The table below lists the band gaps of 12 crystals of space group P3m1 that contain phosphorus, as calculated with PBE+D3(BJ) in CP2K. Before the values were computed, the structures were relaxed with PBEsol. It should be kept in mind that the mean atomic mass depends only on the formula and is not a computed result.

```
crystal,band gap (eV),mean atomic mass (u)
Al2In2Sb3P,0.000,85.0
In2PN,0.000,68.7
GaIn3P4,0.514,67.3
Al2AsP,1.349,40.0
Ga2In2Sb3P,0.000,95.7
Al2BiP,0.000,73.5
AlGaIn2P4,0.927,56.3
In2B2Sb3P,0.000,80.9
AlGaInP3,1.205,50.7
AlGa2P3,1.520,43.2
AlInP2,1.492,50.9
Al2SbP,0.443,51.7
```

For Al2AsP 1.349 eV, Al2SbP 0.443 eV, Al2BiP 0.000 eV, the band gap is seen to fall with each step down the group of the element that is varied. A tendency can be seen in the table: where the band gap is larger, the mean atomic mass is usually lower. An exception to this is found in GaIn3P4 and Al2SbP. The band gap of GaIn3P4 is larger (0.514 eV against 0.443 eV), yet its mean atomic mass is higher, at 67.3 u compared with 51.7 u.